Calculated band gap and ionisation energy of films that contain gallium

Using VASP with r2SCAN, we calculated the band gap and ionisation energy of 11 films that contain gallium. The results are tabulated here. The structures used here come from relaxations with PBE.

\begin{tabular}{lrrrr}
\hline
crystal & crystal structure & film & band gap (eV) & ionisation energy (eV) \\
\hline
AlGa2InO6(100) & – & 12 Å, In at the surface & 2.82 & 6.908 \\
Ga2O3(100) & C2/m & 6.1 Å & 2.63 & 7.423 \\
Ga2AsP(11-20) & P3m1 & 7.9 Å & 1.83 & 5.603 \\
Ga3In2P5(010) & Cm & 8.0 Å & 1.59 & 5.545 \\
AlGa4As5(11-20) & R3m & 8.1 Å & 1.36 & 5.307 \\
Al2Ga2InSb5(11-20) & R3m & 8.9 Å & 0.98 & 4.906 \\
GaIn5As6(010) & Cm & 13.0 Å & 0.77 & 5.072 \\
Al4GaP5(100) & I-4m2 & 5.8 Å & 0.69 & 5.784 \\
GaIn4As3P2(100) & Imm2 & 6.4 Å & 0.68 & 5.201 \\
Al10Ga5Sb6As9(100) & – & 10 Å, Sb at the surface & 0.61 & 4.882 \\
Ga2SbP(110) & – & 9 Å, P at the surface & 0.52 & 5.067 \\
\hline
\end{tabular}

The data show a tendency for band gap to be larger where ionisation energy is higher. An exception is Al4GaP5(100), whose ionisation energy of 5.784 eV exceeds that of AlGa4As5(11-20) (5.307 eV), yet whose band gap (0.69 eV) is smaller than that of AlGa4As5(11-20) (1.36 eV). The 3 crystals that contain antimony have a mean band gap of 0.70 eV, the others 1.55 eV.